Below, the density, density of states near the Fermi level and volume per atom are listed for 10 crystals that contain copper. These values were obtained from calculations with r2SCAN in VASP. The column with the mean atomic mass is given by the formula alone and is not a calculated result.

```
crystal            mean atomic mass (u)  density (g/cm³)  DOS within 0.2 eV of the Fermi level (states/eV per atom)  volume per atom (Å³)
Cu2NF (P-4m2)                      40.0              5.7                                                      0.317                 11.60
Cu5Pt (Cmmm)                       85.5             11.6                                                      0.292                 12.20
GaCu (P4/mmm)                      66.6              8.2                                                      0.307                 13.45
NiCu4PdSn2 (Pmm2)                  82.1              9.7                                                      0.376                 14.10
Ti3Cu5Mo2 (P3m1)                   65.3              7.7                                                      0.927                 14.16
CuAg (C2/m)                        85.7              9.9                                                      0.281                 14.43
TiNbCu2 (P4mm)                     67.0              7.6                                                      0.465                 14.58
In2NiCu2Ag3 (R3m)                  92.4              9.6                                                      0.285                 15.98
HfTaCu2 (P-6m2)                   121.6             12.6                                                      0.803                 16.03
In3Cu2Sn (Amm2)                    98.4              7.8                                                      0.358                 20.86
```

Where the density is higher, the mean atomic mass is mostly higher too. Against this tendency, Cu5Pt has a higher density than In3Cu2Sn (11.6 g/cm³ against 7.8 g/cm³) and still a lower mean atomic mass (85.5 u against 98.4 u). Although the atoms of In3Cu2Sn are heavier, it is the less dense of the two because they take up more room, with a volume per atom of 20.86 Å³ against 12.20 Å³ for Cu5Pt. Density is the mean atomic mass divided by the volume per atom, so the larger volume outweighs the extra mass. Similar values of density, 7.7 g/cm³ for Ti3Cu5Mo2 and 7.8 g/cm³ for In3Cu2Sn, go here with clearly different mean atomic masses: 65.3 u and 98.4 u.